Here are 11 crystals that contain germanium with their minimum direct gaps, calculated with GLLB-SC using GPAW 26.7.0. For the geometries, I used structures relaxed with r2SCAN. The average atomic mass column needs no calculation beyond the formula itself.

<table>
<tr><th>crystal</th><th>mean atomic mass (u)</th><th>minimum direct gap (eV)</th></tr>
<tr><td>GeO2 (I-42d)</td><td>35</td><td>7.15</td></tr>
<tr><td>SiGeO4 (P321)</td><td>27</td><td>7.03</td></tr>
<tr><td>Si2GeSnO8 (C2)</td><td>31</td><td>6.59</td></tr>
<tr><td>Si5GeN8 (I-4)</td><td>23</td><td>5.99</td></tr>
<tr><td>ScGe3H3O6 (R3m)</td><td>28</td><td>3.99</td></tr>
<tr><td>ZrTiGe2O8 (Immm)</td><td>34</td><td>3.49</td></tr>
<tr><td>ZrGeSn2Se4S4 (C2)</td><td>70</td><td>2.67</td></tr>
<tr><td>MgGeO2 (Pnma)</td><td>32</td><td>2.33</td></tr>
<tr><td>Ge3Sn3N8 (R-3m)</td><td>49</td><td>2.01</td></tr>
<tr><td>GeSnTeSe (R3m)</td><td>99</td><td>0.78</td></tr>
<tr><td>GeSn2Te2Se (P3m1)</td><td>107</td><td>0.71</td></tr>
</table>

Where the minimum direct gap is larger, the mean atomic mass tends to be lower. Compare GeO2 with ScGe3H3O6. The minimum direct gap of GeO2 is larger (7.15 eV against 3.99 eV), and still its mean atomic mass of 35 u is higher than that of ScGe3H3O6, which is 28 u.

Taking the 3 crystals that contain silicon, the mean minimum direct gap is 6.54 eV, against 2.89 eV for the rest. GeO2 has the largest minimum direct gap in the table, at 7.15 eV, and GeSn2Te2Se the smallest, at 0.71 eV.